In the following table you will find 8 crystals with the half-Heusler structure together with their volume per atom and static permittivity. All of these numbers were calculated with LDA in VASP 6.6.1.

```
crystal  volume per atom (Å³)  static relative permittivity
TiPtGe                 16.963                            24
HfRhSb                 19.734                            21
ZrPtGe                 18.930                            21
HfNF                   10.810                            27
TiPtSn                 19.102                            25
CsKO                   23.890                            11
BaClF                  25.510                            12
TiPtSi                 16.353                            23
```

The largest volume per atom in the table belongs to BaClF, at 25.510 Å³, and the smallest to HfNF, at 10.810 Å³. A higher static permittivity usually goes with a smaller volume per atom here. The tendency does not hold for TiPtSn and TiPtSi. The static permittivity of TiPtSn is 25 and that of TiPtSi is 23, but the volume per atom of TiPtSn, 19.102 Å³, is larger than the 16.353 Å³ of TiPtSi. The series TiPtSi 16.353 Å³, TiPtGe 16.963 Å³, TiPtSn 19.102 Å³ differs in a single element, taken from successive rows of one group, and the volume per atom grows from each member to the next. With LDA, I expect the volumes to come out slightly too small and the densities correspondingly slightly too high.